## Summary of band gaps in crystals that contain yttrium

Using VASP 6.6.1 with HSE06, we computed band gaps for 6 crystals that contain yttrium. The values follow. The geometries come from an earlier PBEsol relaxation. Mean atomic masses come directly from the formulas, not from the calculations.

| crystal | structure | mean atomic mass (u) | band gap (eV) |
|---|---|---|---|
| YTi2AuO6 | Pmn2_1 | 48 | 2.479 |
| LaYH6O6 | P-6 | 24 | 5.597 |
| YAgTe2 | P-42_1m | 113 | 1.611 |
| YPtBi | half-Heusler | 164 | 0.000 |
| Y2InN3 | Pmmm | 56 | 1.595 |
| Y2VAlO7 | Cm | 33 | 4.412 |

- Where the band gap is larger, the mean atomic mass is usually lower.
- An exception: YAgTe2 has the larger band gap (1.611 eV against 1.595 eV for Y2InN3) but a higher mean atomic mass (113 u against 56 u).
- With 5.597 eV, LaYH6O6 tops the table in band gap. At the bottom is YPtBi, with 0.000 eV.